The following table summarises calculated change in volume per atom and density of states near the Fermi level for 8 point defects in crystals that contain aluminium, obtained with PBEsol in VASP 6.6.1.

| crystal | crystal structure | defect | change in volume (%) | DOS within 0.4 eV of the Fermi level (states/eV per atom) |
|---|---|---|---|---|
| Al3CoNiCu | Amm2 | Pt-doped, cell of 24 atoms | 1.97 | 0.42 |
| AlCo | CsCl type | 25% Ni | 1.32 | 0.53 |
| AlRu | CsCl type | 3.7% Sc | 0.75 | 0.72 |
| Al3NiRu2 | Cmmm | 12.5% Au, +0.75% biaxial strain in the (001) plane | 0.09 | 0.26 |
| AlMo3 | Pm-3n | Ga-doped, cell of 32 atoms | -0.06 | 0.43 |
| Ti2AlN | P6_3/mmc | 12.5% Ga | -0.17 | 0.44 |
| La3Al11 | Immm | 4.55% Zn | -0.43 | 0.33 |
| Hf3Nb2Al3 | P6_3/mcm | Mo-doped, cell of 32 atoms | -0.58 | 0.70 |

Within this set, the change in volume per atom of a crystal gives little indication of its density of states near the Fermi level. At 1.97 %, the change in volume per atom of Pt-doped Al3CoNiCu is largest among these crystals, and at -0.58 %, that of Mo-doped Hf3Nb2Al3 is smallest.